Calculated with PET-OMat-S in UPET: mean nearest-neighbour distance, maximum zone-centre phonon frequency without LO shift, Debye temperature and density for 11 crystals that contain zirconium.

| crystal | structure | mean nearest-neighbour distance (Å) | max. phonon at Γ, no LO shift (cm⁻¹) | elastic Debye temperature (K) | density (g/cm³) |
|---|---|---|---|---|---|
| Zr2Ti2VN5 | Immm | 2.16 | 574 | 687.04 | 6.2 |
| ZrTi3Nb2N6 | P3m1 | 2.17 | 557 | 667.98 | 6.6 |
| ZrNb2CN2 | I4/mmm | 2.21 | 645 | 636.22 | 7.5 |
| Zr2Hf2VN5 | R-3m | 2.23 | 552 | 551.78 | 9.7 |
| Zr2TaN3 | P-3m1 | 2.25 | 516 | 506.75 | 9.6 |
| ZrHfCo4Si4 | C2/m | 2.37 | 498 | 501.67 | 7.6 |
| ZrHf4N5 | I4/mmm | 2.26 | 515 | 479.66 | 12.4 |
| ZrHf2WN4 | P2/m | 2.23 | 556 | 443.46 | 12.5 |
| ZrAl2Cu | P4/nmm | 2.73 | 320 | 408.71 | 5.2 |
| Zr2MnAl | Heusler | 2.85 | 307 | 296.68 | 6.1 |
| ZrCuPb2 | P4/nmm | 2.91 | 156 | 134.13 | 10.7 |

- ZrNb2CN2 has the highest maximum zone-centre phonon frequency without LO shift at 645 cm⁻¹. ZrCuPb2 has the lowest maximum zone-centre phonon frequency without LO shift at 156 cm⁻¹.
- Maximum zone-centre phonon frequency without LO shift tends to be lower where mean nearest-neighbour distance is larger.
- ZrNb2CN2 and Zr2Ti2VN5 go against this: ZrNb2CN2 has the larger mean nearest-neighbour distance (2.21 Å against 2.16 Å) but the higher maximum zone-centre phonon frequency without LO shift (645 cm⁻¹ against 574 cm⁻¹).